The table lists work function and density of states near the Fermi level for 12 films that contain iridium. All values were calculated with PBEsol in VASP.

| crystal | crystal structure | film | work function (eV) | DOS within 0.2 eV of the Fermi level (states/eV per atom) |
|---|---|---|---|---|
| Ti2PtIrSi4(100) | – | 8 Å, Pt at the surface | 4.49 | 0.581 |
| PtIrSi2(001) | P2_1/m | 6.0 Å | 4.55 | 0.371 |
| Al6Cu3Ir(11-20) | – | 8 Å, Al at the surface | 4.68 | 0.281 |
| TiAlCoIr(110) | – | 8 Å, Ti at the surface | 4.72 | 0.783 |
| Ga3Ir(100) | P4_2/mnm | 13.0 Å | 4.78 | 0.386 |
| CuIr(11-20) | WC type | 6.6 Å | 4.83 | 1.259 |
| CoNi2IrSi8(100) | – | 8 Å, Ir at the surface | 5.04 | 0.327 |
| IrRu(100) | C2/m | 17.5 Å | 5.37 | 1.058 |
| Rh3Ir2(111) | – | 11 Å, Ir at the surface | 5.64 | 1.315 |
| IrRuO4(010) | Cmmm | 12.6 Å | 5.89 | 0.562 |
| IrO2(100) | rutile | 17.9 Å | 6.13 | 0.656 |
| TiIrO4(010) | P2_1/c | 9.7 Å | 6.22 | 0.378 |

In this table, density of states near the Fermi level and work function show no clear relation. Of the crystals listed, 3 contain silicon. On average their density of states near the Fermi level is 0.426 states/eV per atom, against 0.742 states/eV per atom for the rest.